Crystals of the Cu3Au type: Young's modulus, transverse speed of sound and lattice parameter a

The table listed the Young's modulus, transverse speed of sound and lattice parameter a of 8 crystals of the Cu3Au type, calculated with LDA in Quantum ESPRESSO.

| crystal | Young's modulus (GPa) | transverse speed of sound (km/s) | a (Å) |
|---|---|---|---|
| ScPd3 | 205 | 2.76 | 3.904 |
| TiIr3 | 492 | 3.22 | 3.809 |
| NiMo3 | 250 | 2.97 | 3.801 |
| ScPt3 | 302 | 2.59 | 3.918 |
| NbIr3 | 571 | 3.45 | 3.860 |
| AgMo3 | 273 | 3.08 | 3.920 |
| Mg3Sb | 52 | 2.28 | 4.414 |
| SrLa3 | 39 | 1.62 | 5.208 |

The crystals with the higher Young's modulus generally also had the higher transverse speed of sound. An exception was ScPt3: its Young's modulus of 302 GPa was higher than the 250 GPa of NiMo3, yet its transverse speed of sound, 2.59 km/s, was lower than that of NiMo3, 2.97 km/s. No crystal in the table exceeded NbIr3 in transverse speed of sound, which came to 3.45 km/s, and none fell below SrLa3, at 1.62 km/s.